Calculated density and volume per atom of crystals that contain aluminium

This table covers 17 crystals that contain aluminium. The columns give density and volume per atom, calculated with PET-OMAD-S in UPET. The column for mean atomic mass is not a result of the calculations. It is taken from the formula.

```
crystal        structure  density (g/cm³)  mean atomic mass (u)  volume per atom (Å³)
AlAgTe2             P3m1            6.173                    98                 26.23
AlIn3Sb2As2           Cm            5.303                    96                 29.94
Al2In2Sb3As          R3m            4.984                    90                 30.15
Al2CdAg5            Pmm2            8.837                    88                 16.58
Al5BiSb4           I-4m2            4.649                    83                 29.68
Al2GaIn2SbAs4         Cm            4.936                    77                 26.06
Al2In6AsP7          P3m1            4.395                    65                 24.43
Al4Sb3P             Amm2            3.919                    63                 26.70
Al3In3As2N4         P3m1            5.234                    53                 16.69
ZnAl                R-3m            5.008                    46                 15.31
AlGa4P5              R3m            3.791                    46                 20.18
Al3Ga               C2/m            3.824                    38                 16.36
Al2In2BN5          I-4m2            5.385                    36                 11.24
Al4GaP5             Imm2            2.707                    33                 20.40
Al2InBN4              Pm            4.697                    29                 10.41
Al2PN               P3m1            2.743                    25                 14.97
Al2O3               Ia-3            3.824                    20                  8.85
```

Where the volume per atom is larger, the mean atomic mass is mostly higher too. Al4Sb3P and Al2CdAg5 break the trend. The volume per atom is larger for Al4Sb3P (26.70 Å³) than for Al2CdAg5 (16.58 Å³). The mean atomic mass is lower for Al4Sb3P (63 u) than for Al2CdAg5 (88 u). Al4GaP5 and ZnAl form a further exception. Al4GaP5 has the larger volume per atom (20.40 Å³, with 15.31 Å³ for ZnAl). Its mean atomic mass is nevertheless lower (33 u, with 46 u for ZnAl). The volume per atom is largest for Al2In2Sb3As (30.15 Å³) and smallest for Al2O3 (8.85 Å³). Al2CdAg5 and Al3In3As2N4 almost match in volume per atom (16.58 Å³, 16.69 Å³). In mean atomic mass they differ clearly (88 u, 53 u).